This entry collects formation energy, product of resistivity and mean free path and phonon-limited resistivity at 300 K of 8 crystals of two elements. We calculated everything with PBEsol, using the unnamed code.

<table>
<tr><th>crystal</th><th>formation energy (eV/atom)</th><th>resistivity × mean free path (×10⁻¹⁶ Ω m²)</th><th>resistivity from phonons at 300 K (μΩ cm)</th></tr>
<tr><td>Cu3Pd (Cu3Au type)</td><td>-0.10</td><td>7.986</td><td>3</td></tr>
<tr><td>TiOs (CsCl type)</td><td>-0.70</td><td>18.183</td><td>4</td></tr>
<tr><td>NiH (rock salt)</td><td>-0.13</td><td>6.891</td><td>4</td></tr>
<tr><td>Cu2Pt (cubic Laves)</td><td>-0.04</td><td>9.534</td><td>5</td></tr>
<tr><td>CuPt2 (CdI2 type)</td><td>-0.10</td><td>5.500</td><td>6</td></tr>
<tr><td>Al2Ni (P-3m1)</td><td>-0.31</td><td>9.765</td><td>7</td></tr>
<tr><td>VB (Cmcm)</td><td>-0.91</td><td>12.803</td><td>9</td></tr>
<tr><td>Nb3W (P4/mmm)</td><td>-0.02</td><td>5.080</td><td>11</td></tr>
</table>

Product of resistivity and mean free path and formation energy tend to move in opposite directions here: where the product of resistivity and mean free path is larger, the formation energy is mostly lower. Not every pair follows it. For Cu2Pt the product of resistivity and mean free path is 9.534 ×10⁻¹⁶ Ω m² and for NiH it is 6.891 ×10⁻¹⁶ Ω m², but the formation energy of Cu2Pt (-0.04 eV/atom) is higher than that of NiH (-0.13 eV/atom). The formation energy runs from -0.91 eV/atom for VB up to -0.02 eV/atom for Nb3W.